# Calculated values of formation energy and volume per atom for crystals that contain molybdenum

For 13 crystals that contain molybdenum, the formation energy and volume per atom were calculated with r2SCAN using the unnamed plane-wave code. The results are tabulated below.

```
crystal     structure  formation energy (eV/atom)  volume per atom (Å³)
WMo3N4           P2/m                       -0.43                 9.982
TaNbMo           P3m1                       -0.08                17.134
MoGe2          I4/mmm                       -0.10                15.039
V3MoN4          P-6m2                       -1.15                 8.892
Ti2NbRu4Mo       Pmmm                       -0.43                14.768
Mo5B6            Cmmm                       -0.47                 9.850
Al2RuMo5        P-4m2                       -0.25                14.909
TiMoC2           P3m1                       -0.20                11.793
VMo3             Immm                       -0.11                14.998
TaWMo2          F-43m                       -0.10                16.192
NbW2Mo           Pmmm                       -0.08                16.266
Ti3Al2Mo3         R32                       -0.29                15.691
Zr4W3MoSi8         Pm                       -0.42                15.822
```

Crystals with a higher formation energy mostly had a larger volume per atom as well. TiMoC2 and Zr4W3MoSi8 went against this tendency. TiMoC2 had the higher formation energy (-0.20 eV/atom against -0.42 eV/atom), yet its volume per atom (11.793 Å³) was smaller than that of Zr4W3MoSi8 (15.822 Å³).

TaNbMo had the largest volume per atom, at 17.134 Å³, and V3MoN4 the smallest, at 8.892 Å³. Averaged over the 3 crystals that contain niobium, the volume per atom was 16.056 Å³, against 13.317 Å³ for the rest.